### Results: band gap and electron affinity for films with (110) faces

The table below lists the band gap and electron affinity of 9 films with (110) faces, which I calculated with PBEsol in Quantum ESPRESSO.

| crystal | crystal structure | film | band gap (eV) | electron affinity (eV) |
|---|---|---|---|---|
| CsBr(110) | CsCl type | 6.0 Å | 4.02 | 1.286 |
| CdS(110) | zinc blende | 4.2 Å | 2.05 | 3.901 |
| CdTe(110) | zinc blende | 9.2 Å | 1.44 | 3.820 |
| MgZnO2(110) | – | 8 Å, Zn at the surface | 1.29 | 3.296 |
| CdSe(110) | zinc blende | 10.8 Å | 1.19 | 4.464 |
| MgPbSe2(110) | – | 9 Å, Mg at the surface | 1.13 | 3.703 |
| InAs(110) | zinc blende | 8.6 Å | 0.83 | 4.072 |
| Ga5As3P2(110) | – | 10 Å, P at the surface | 0.72 | 4.410 |
| GePbSe2(110) | – | 9 Å, Ge at the surface | 0.58 | 4.625 |

- On the whole, the electron affinity is smaller where the band gap is larger.
- An exception is CdS(110): its band gap is larger than that of MgZnO2(110) (2.05 eV against 1.29 eV), yet its electron affinity is larger (3.901 eV against 3.296 eV).
- GePbSe2(110) has the largest electron affinity in the table, 4.625 eV, and CsBr(110) has the smallest electron affinity, 1.286 eV.